# Table of effective hole mass and density for crystals of three elements

The 19 crystals of three elements in the table are listed with their effective hole mass and density. These were obtained from calculations with LAK in VASP 6.6.1.

```
crystal	hole mass (mₑ)	density (g/cm³)
AlGa6Sb7 (Imm2)	0.057	5.0
CsGeBr3 (cubic perovskite)	0.087	4.2
GaIn3N4 (P3m1)	0.182	6.5
InBN2 (P-4m2)	0.368	6.2
Al4PN3 (Pm-3m)	0.446	3.6
CsSnP (P6_3mc)	0.481	4.4
Y2SeO2 (P-3m1)	0.735	5.4
HfAlAu (half-Heusler)	0.836	10.7
GaAgO2 (R-3m)	0.936	6.9
TiNiSi (half-Heusler)	0.967	5.1
LuGaO3 (P6_3/mmc)	1.211	7.9
Si3SnO8 (Immm)	1.395	5.1
ZnGe2O3 (C2/m)	1.419	5.1
Ba4PdO6 (R-3c)	1.484	6.3
LaAlO3 (R-3c)	1.679	6.4
HfGeO4 (Cmmm)	1.703	7.9
ScAsO4 (Cmmm)	1.820	4.7
K4CdAs2 (R-3m)	2.033	2.5
AlCuO2 (R-3m)	2.805	5.0
```

The density ranges from 2.5 g/cm³ for K4CdAs2 to 10.7 g/cm³ for HfAlAu. Sorting by the effective hole mass does not give any clear pattern in the density.